The table below gives the substitution energy, change in volume per atom and distance to the site's neighbours of 9 copper-doped crystals, all calculated with PET-OMAD-S in UPET.

| crystal | crystal structure | defect | substitution energy (eV) | change in volume (%) | mean distance to neighbours (Å) |
|---|---|---|---|---|---|
| Be3P2 | Ia-3 | Cu-doped, cell of 40 atoms | 0.58 | 0.408 | 2.290 |
| HfN | rock salt | Cu-doped, cell of 54 atoms | 3.72 | -0.122 | 2.319 |
| CoNi2Si6 | Immm | Cu-doped, cell of 36 atoms | 0.47 | -0.191 | 2.443 |
| CaPt2 | cubic Laves | Cu-doped, cell of 24 atoms | 0.73 | -0.711 | 2.616 |
| Li3Ag | P6_3/mmc | Cu-doped, cell of 24 atoms | 0.23 | -3.796 | 2.749 |
| HfIr3 | Cu3Au type | Cu-doped, cell of 32 atoms | 0.58 | -0.335 | 2.767 |
| Mg3Au | P6_3/mmc | Cu-doped, −0.8% biaxial strain in the (0001) plane, cell of 32 atoms | 0.23 | -0.724 | 2.837 |
| In2Ag9Sn | P2/m | Cu-doped, cell of 24 atoms | 0.30 | -1.288 | 2.892 |
| LiHg3 | P6_3/mmc | Cu-doped, +1.2% biaxial strain in the (0001) plane, cell of 24 atoms | 1.70 | -1.449 | 3.034 |

The distance to the site's neighbours ranges from 2.290 Å for Cu-doped Be3P2 to 3.034 Å for Cu-doped LiHg3. A larger change in volume per atom generally goes with a smaller distance to the site's neighbours in this table, with some exceptions. One exception is Cu-doped Mg3Au: its change in volume per atom of -0.724 % is larger than the -3.796 % of Cu-doped Li3Ag, but its distance to the site's neighbours, 2.837 Å, is larger than that of Cu-doped Li3Ag, 2.749 Å.